In the table I have put together the maximum gap near the Fermi level and outward shift of the neighbours of 13 point defects in crystals that contain germanium. I calculated every value myself in tblite at the GFN1-xTB level.

\begin{tabular}{lrrrr}
\hline
crystal & crystal structure & defect & max. gap near the Fermi level (eV) & mean outward shift of neighbours (Å) \\
\hline
GeC & P-6m2 & Ge vacancy, cell of 35 atoms & 0.51 & 0.23 \\
Si3Ge5 & P-43m & Si-on-Ge antisite (next to 4 Ge), cell of 32 atoms & 0.41 & -0.03 \\
Si4Ge5Sn & Cm & Si-on-Ge antisite (site 3 of 5), cell of 30 atoms & 0.34 & -0.05 \\
SiGe3 & P-4m2 & Ge-on-Si antisite, cell of 32 atoms & 0.21 & 0.03 \\
Si5Ge6Sn & Cm & Sn-on-Ge antisite (site 5 of 6), cell of 36 atoms & 0.27 & 0.15 \\
SiGe2 & Imm2 & Si-on-Ge antisite (next to 4 Ge), cell of 30 atoms & 0.33 & -0.03 \\
Si4Ge & R-3m & Si-on-Ge antisite, cell of 30 atoms & 0.53 & -0.05 \\
SiGe4 & C2/m & Si-on-Ge antisite (site 4 of 4), cell of 30 atoms & 0.31 & -0.03 \\
Si7Ge5 & P3m1 & Ge-on-Si antisite (site 4 of 7), cell of 48 atoms & 0.35 & 0.05 \\
SiGe & C2/m & Ge-on-Si antisite (site 1 of 3), cell of 36 atoms & 0.34 & 0.04 \\
Si3Ge & P3m1 & Ge vacancy, −1.5\% biaxial strain in the (0001) plane, cell of 35 atoms & 0.21 & -0.47 \\
Si2Ge & C2/m & Ge-on-Si antisite (site 4 of 4), cell of 24 atoms & 0.36 & 0.05 \\
GeSiC2 & P3m1 & C-on-Si antisite (site 2 of 2), cell of 32 atoms & 1.83 & -0.25 \\
\hline
\end{tabular}

I also checked whether the outward shift of the neighbours depends on the maximum gap near the Fermi level, but the values in the table show no clear link.